The table covers 14 crystals of four elements. Their densities of states near the Fermi level were obtained from calculations with SCAN in VASP. The crystal structures had been relaxed beforehand with r2SCAN. No calculation is involved in the mean atomic mass. It is fixed by the formula.

| crystal | structure | mean atomic mass (u) | DOS within 0.2 eV of the Fermi level (states/eV per atom) |
|---|---|---|---|
| InAu2PdSn4 | P2/m | 136 | 0.40 |
| CoNiAu2Sn4 | C2/m | 123 | 0.46 |
| PtIrSiGe | Pm | 122 | 0.14 |
| CoPdPtRu | Pmmm | 115 | 0.82 |
| Ge3Sn2Pb2C | R3m | 110 | 0.17 |
| HfNi2PtSi4 | Pm | 75 | 0.39 |
| TiWMoC2 | R3m | 70 | 0.67 |
| AlIn3As2N2 | Cmm2 | 69 | 0.12 |
| ZrNi2PtSi4 | Pm | 65 | 0.38 |
| Ba2CdGeO5 | Pmm2 | 60 | 0.15 |
| TiNi2PtSi4 | Pm | 59 | 0.42 |
| Zr2HfCrN4 | C2/m | 59 | 0.30 |
| Si3Ge2PbC2 | Cmm2 | 58 | 0.25 |
| Zr2Si3Ge3C2 | R3m | 51 | 0.53 |

Density of states near the Fermi level and mean atomic mass show no consistent trend with respect to each other here. Replacing one element by the next one down its group does not shift the density of states near the Fermi level consistently: TiNi2PtSi4 0.42 states/eV per atom, ZrNi2PtSi4 0.38 states/eV per atom, HfNi2PtSi4 0.39 states/eV per atom. The density of states near the Fermi level ranges from 0.12 states/eV per atom for AlIn3As2N2 to 0.82 states/eV per atom for CoPdPtRu.